# Table of formation energy and mean nearest-neighbour distance for crystals that contain germanium

Using the unnamed code with PBE, we calculated the formation energy and mean nearest-neighbour distance of 14 crystals that contain germanium. Here are the numbers. The mean atomic mass in the table comes straight from the formula, not from the calculations.

```
crystal     structure  formation energy (eV/atom)  mean atomic mass (u)  mean nearest-neighbour distance (Å)
Ge2Sb2Te5          Cm                     -0.0660                 114.1                               2.8476
PdPtSiGe       Pmc2_1                     -0.5104                 100.6                               2.4566
SiGe2Pb         P-4m2                      0.2188                  95.1                               2.5456
CdGeAs2          Aem2                     -0.0668                  83.7                               2.5031
GeSn5C4           I-4                      0.7260                  71.4                               2.2598
CuPdSiGe3         R3m                     -0.0220                  69.3                               2.5097
SiGe6            C2/m                      0.0106                  66.3                               2.4537
Si3Ge4Sn2C         Cm                      0.2530                  62.4                               2.2932
SiGe           P6_3mc                      0.0299                  50.4                               2.4202
Co4Si3Ge           R3                     -0.4820                  49.1                               2.3314
Ge3SnC4          C2/m                      0.6003                  48.1                               1.8103
GeO2           P3_121                     -1.5869                  34.9                               1.7673
Si6GeSnC6         R3m                      0.1599                  30.9                               1.9444
Si4GeC3          P3m1                      0.0486                  27.6                               1.9590
```

Looking at the mean nearest-neighbour distance, Ge2Sb2Te5 comes out on top with 2.8476 Å, and GeO2 comes last with 1.7673 Å. As a rule of thumb for this table, the higher the mean atomic mass, the larger the mean nearest-neighbour distance, although the trend is not strict. The trend does not hold for GeSn5C4 and SiGe. The mean atomic mass is 71.4 u for GeSn5C4 and 50.4 u for SiGe, while the mean nearest-neighbour distance is 2.2598 Å for GeSn5C4, which is smaller than the 2.4202 Å of SiGe.

Not every crystal here is known to be makeable. Calculations like these cannot show that, and some exist only on paper.